**Calculated values of mean nearest-neighbour distance and work function for sheets that contain tantalum**

The table below lists the mean nearest-neighbour distance and work function of 9 sheets that contain tantalum, which I calculated with PBE+D3(BJ) in VASP.

| crystal | form | mean nearest-neighbour distance (Å) | work function (eV) |
|---|---|---|---|
| HfTaTe4 | single layer | 2.82 | 4.407 |
| HfTaTe2S2 | single layer | 2.60 | 4.604 |
| TaAlTe4 | 2 layers | 2.75 | 4.961 |
| Hf3TaSe8 | single layer | 2.64 | 4.977 |
| TaSnSe4 | single layer | 2.62 | 5.265 |
| TaSbSe4 | single layer | 2.63 | 5.360 |
| TaMoSe4 | 4 layers | 2.55 | 5.446 |
| Ta2Se3S | single layer | 2.53 | 5.491 |
| TaWSe2S2 | single layer | 2.48 | 5.532 |

In this set, the mean nearest-neighbour distance is largest for HfTaTe4 and smallest for TaWSe2S2. There is a general tendency for the mean nearest-neighbour distance to be smaller when the work function is larger. This does not hold for Hf3TaSe8 and HfTaTe2S2. Although the work function of Hf3TaSe8 is larger (4.977 eV compared with 4.604 eV), its mean nearest-neighbour distance of 2.64 Å is larger than the 2.60 Å of HfTaTe2S2.